**Worked example: formation energy, mean nearest-neighbour distance and density of crystals that contain hafnium**

Here we look at 6 crystals that contain hafnium. For each one, the formation energy, mean nearest-neighbour distance and density were calculated with PBE, using CP2K 2026.2.

```json
[
  {"crystal": "HfTi2GeO8", "structure": "Pm", "formation energy (eV/atom)": -2.74, "mean nearest-neighbour distance (Å)": 1.85, "density (g/cm³)": 3.8},
  {"crystal": "KScHf2O6", "structure": "Amm2", "formation energy (eV/atom)": -3.17, "mean nearest-neighbour distance (Å)": 2.08, "density (g/cm³)": 6.5},
  {"crystal": "Hf5GeN8", "structure": "Pm", "formation energy (eV/atom)": -1.34, "mean nearest-neighbour distance (Å)": 2.00, "density (g/cm³)": 8.3},
  {"crystal": "HfTiTaNbN4", "structure": "P2/m", "formation energy (eV/atom)": -1.46, "mean nearest-neighbour distance (Å)": 2.19, "density (g/cm³)": 10.8},
  {"crystal": "HfMoGe", "structure": "I4mm", "formation energy (eV/atom)": -0.27, "mean nearest-neighbour distance (Å)": 2.79, "density (g/cm³)": 10.9},
  {"crystal": "HfTaN2", "structure": "P4/mmm", "formation energy (eV/atom)": -1.45, "mean nearest-neighbour distance (Å)": 2.23, "density (g/cm³)": 14.6}
]
```

Of the crystals in the table, HfMoGe has the largest mean nearest-neighbour distance, at 2.79 Å, and HfTi2GeO8 has the smallest, at 1.85 Å. Broadly speaking, where the density is higher, the mean nearest-neighbour distance is larger as well. Compared with KScHf2O6, Hf5GeN8 has the higher density (8.3 g/cm³ against 6.5 g/cm³), yet its mean nearest-neighbour distance of 2.00 Å is smaller than the 2.08 Å of KScHf2O6. The density of HfTiTaNbN4 is 10.8 g/cm³, very close to the 10.9 g/cm³ of HfMoGe. Their mean nearest-neighbour distance, on the other hand, is quite different, at 2.19 Å and 2.79 Å. Measured volumes are usually slightly smaller than those from PBE, so its densities tend to be slightly too low.